For 8 point defects in crystals that contain aluminium, distance to the site's neighbours and substitution energy were calculated with MACE-MPA-0 in MACE 0.3.16 and are tabulated below.

```json
[
  {"crystal": "Al2SbAs", "crystal structure": "P-4m2", "defect": "S-doped, cell of 32 atoms", "mean distance to neighbours (Å)": 2.52, "substitution energy (eV)": -0.31},
  {"crystal": "Al3InSb4", "crystal structure": "P-43m", "defect": "P-doped, cell of 32 atoms", "mean distance to neighbours (Å)": 2.47, "substitution energy (eV)": -0.45},
  {"crystal": "Al2InP3", "crystal structure": "P3m1", "defect": "Sn-doped, cell of 24 atoms", "mean distance to neighbours (Å)": 2.57, "substitution energy (eV)": 1.41},
  {"crystal": "TaNbAl6", "crystal structure": "Cmmm", "defect": "Hf-doped, −0.75% biaxial strain in the (010) plane, cell of 32 atoms", "mean distance to neighbours (Å)": 2.83, "substitution energy (eV)": 0.26},
  {"crystal": "AlInSbAs", "crystal structure": "P3m1", "defect": "Te-doped, cell of 36 atoms", "mean distance to neighbours (Å)": 2.83, "substitution energy (eV)": -0.54},
  {"crystal": "ScAl2In3N6", "crystal structure": "P31m", "defect": "Mg-doped, cell of 36 atoms", "mean distance to neighbours (Å)": 2.09, "substitution energy (eV)": -1.49},
  {"crystal": "GaAlN2", "crystal structure": "P-4m2", "defect": "P-doped, cell of 32 atoms", "mean distance to neighbours (Å)": 2.22, "substitution energy (eV)": 2.84},
  {"crystal": "Al4Ag3", "crystal structure": "I4/mmm", "defect": "Au-doped, cell of 35 atoms", "mean distance to neighbours (Å)": 2.94, "substitution energy (eV)": -0.13}
]
```

Extremes of distance to the site's neighbours: Au-doped Al4Ag3 at 2.94 Å and Mg-doped ScAl2In3N6 at 2.09 Å. Across the table, the substitution energy gives little indication of the distance to the site's neighbours.

Defect energies are for neutral defects, with atoms exchanged with the pure elements.